### Table of surface energy and mean nearest-neighbour distance for films that contain copper

The table lists the surface energy and mean nearest-neighbour distance of 6 films that contain copper, calculated with r2SCAN+SOC in the unnamed code.

| crystal | crystal structure | film | surface energy (J/m²) | mean nearest-neighbour distance (Å) |
|---|---|---|---|---|
| Cu2SnTe3(010) | Imm2 | 19.3 Å | 0.30 | 2.5872 |
| Cu3Sn(001) | Pmmn | 9.6 Å | 0.87 | 2.5711 |
| CuAuSn(100) | I4/mmm | 6.1 Å | 0.88 | 2.6477 |
| ZnGaCuIr(100) | I-4m2 | 5.7 Å | 1.63 | 2.5512 |
| YCu2Si2(100) | I4/mmm | 7.9 Å | 1.78 | 2.4587 |
| TaAlCu2(110) | P4/mmm | 10.1 Å | 1.99 | 2.5432 |

There is a tendency for the surface energy to be lower when the mean nearest-neighbour distance is larger. CuAuSn(100) and Cu2SnTe3(010) run counter to this tendency. The mean nearest-neighbour distance of CuAuSn(100) (2.6477 Å) exceeds that of Cu2SnTe3(010) (2.5872 Å), whereas the surface energy of CuAuSn(100) (0.88 J/m²) is higher than that of Cu2SnTe3(010) (0.30 J/m²). CuAuSn(100) has the largest mean nearest-neighbour distance in the table, 2.6477 Å, and YCu2Si2(100) has the smallest mean nearest-neighbour distance, 2.4587 Å.